## Volume per atom and density for a set of crystals of space group P4/nmm that contain oxygen

Calculations with VASP at the PBE level have now been completed for 14 crystals of space group P4/nmm that contain oxygen, and the table gives their volume per atom and density. Unlike the other columns, the mean atomic mass comes from the formula and not from the calculations.

| crystal | mean atomic mass (u) | volume per atom (Å³) | density (g/cm³) |
|---|---|---|---|
| CO2 | 14.7 | 11.2 | 2.17 |
| AlO | 21.5 | 13.0 | 2.75 |
| Li3ZrO | 25.6 | 15.7 | 2.71 |
| Mg3Zn2O3 | 31.5 | 11.4 | 4.60 |
| BeCdO2 | 38.4 | 11.2 | 5.70 |
| LiTaO2 | 55.0 | 9.9 | 9.25 |
| WO3 | 58.0 | 14.3 | 6.72 |
| Sn2PbO3 | 82.1 | 19.9 | 6.85 |
| SnPb2O3 | 96.9 | 21.7 | 7.42 |
| TaO | 98.5 | 11.7 | 14.00 |
| BiBrO | 101.6 | 23.4 | 7.20 |
| Sr4Ta2O | 104.1 | 30.0 | 5.76 |
| Sn3Te2O | 104.6 | 31.4 | 5.54 |
| Bi2Te2O | 137.8 | 28.9 | 7.92 |

At 31.4 Å³, the volume per atom of Sn3Te2O is the largest in the set, while LiTaO2 comes lowest with 9.9 Å³. Looking across the table, mean atomic mass and volume per atom tend to rise together, although the trend is not strict. The trend does not hold for LiTaO2 and AlO. Although LiTaO2 has the higher mean atomic mass (55.0 u against 21.5 u), its volume per atom is smaller: 9.9 Å³ against 13.0 Å³. Close in mean atomic mass, at 96.9 u and 98.5 u, SnPb2O3 and TaO still lie well apart in volume per atom, with 21.7 Å³ and 11.7 Å³. For the rest of the table the mean volume per atom is 16.4 Å³, whereas the 3 crystals that contain tin average 24.3 Å³. Densities from PBE are usually slightly too low, since the volumes it gives are slightly larger than measured.